## Calculated effective electron mass, effective hole mass and band gap for crystals that contain oxygen

Using Quantum ESPRESSO 7.5 and RPBE, we determined the effective electron mass, effective hole mass and band gap of 8 crystals that contain oxygen. The table summarizes these results. The crystal structures had been relaxed with r2SCAN before these calculations. Unlike the other columns, the mean atomic mass was derived from the formula rather than calculated.

```
crystal,electron mass (mₑ),hole mass (mₑ),mean atomic mass (u),band gap (eV)
ZnO (P4_2/mnm),0.187,0.49,40.7,0.985
LaTaO4 (P2/c),1.704,1.95,64.0,4.047
YTaO4 (P2/c),1.760,1.97,55.6,4.171
MgO (P4_2/mnm),0.376,2.02,20.2,3.750
BeO (P4_2/mnm),0.595,1.25,12.5,7.456
SiSn3O8 (Immm),0.233,1.47,42.7,1.584
Mg2Zn3Cd3O8 (Pm),0.170,0.51,44.4,0.720
Ba2ZrTiO6 (Fm-3m),0.644,1.25,51.0,2.422
```

- Among these crystals, the band gap was largest for BeO, with 7.456 eV, and smallest for Mg2Zn3Cd3O8, with 0.720 eV.
- Across the table, the effective electron mass and the band gap mostly increased together.
- Against this tendency, the effective electron mass of LaTaO4 (1.704 mₑ) exceeded that of BeO (0.595 mₑ), while the band gap of LaTaO4, at 4.047 eV, was smaller than that of BeO, at 7.456 eV.

RPBE typically underestimates band gaps relative to measurement.